# How nitrogen-doped crystals compare in change in volume per atom and distance to the site's neighbours

The table below lists the change in volume per atom and distance to the site's neighbours of 15 nitrogen-doped crystals, all calculated with SevenNet-l3i5 in SevenNet 0.13.0.

| crystal | crystal structure | defect | change in volume (%) | mean distance to neighbours (Å) |
|---|---|---|---|---|
| SnC | P6_3mc | N-doped, cell of 36 atoms | 0.0 | 2.2115 |
| TiIrO4 | Pmmm | N-doped, cell of 24 atoms | 0.1 | 1.9550 |
| Mg3Zn2HgO6 | C2 | N-doped, cell of 36 atoms | 0.1 | 2.0111 |
| MgZn3O4 | P3m1 | N-doped, cell of 32 atoms | 0.2 | 1.9939 |
| CeO2 | fluorite | N-doped, cell of 24 atoms | 0.2 | 2.3725 |
| InBO3 | R-3c | N-doped, cell of 40 atoms | 0.3 | 1.4645 |
| SrCa2Cu3O6 | Cmmm | N-doped, cell of 24 atoms | 0.3 | 1.8970 |
| ZnWO4 | P2/c | N-doped, cell of 24 atoms | 0.4 | 1.7986 |
| WMoO6 | P4/nmm | N-doped, cell of 32 atoms | 0.4 | 1.7579 |
| Ta2O5 | Cmmm | N-doped, cell of 28 atoms | 0.4 | 1.9650 |
| GaCuO2 | P6_3/mmc | N-doped, cell of 32 atoms | 0.6 | 1.9392 |
| Ca4P2O | Fmmm | N-doped, +1.5% biaxial strain in the (110) plane, cell of 35 atoms | 0.6 | 2.2766 |
| Al3GaO6 | R3 | N-doped, cell of 40 atoms | 0.7 | 1.9470 |
| La2O3 | P-3m1 | N-doped, +1% biaxial strain in the (0001) plane, cell of 30 atoms | 0.7 | 2.7708 |
| AlInO3 | P6_3/mmc | N-doped, cell of 30 atoms | 0.8 | 1.9649 |

No clear link between change in volume per atom and distance to the site's neighbours emerges from these rows. The largest distance to the site's neighbours in the table belongs to N-doped La2O3, at 2.7708 Å, and the smallest distance to the site's neighbours to N-doped InBO3, at 1.4645 Å.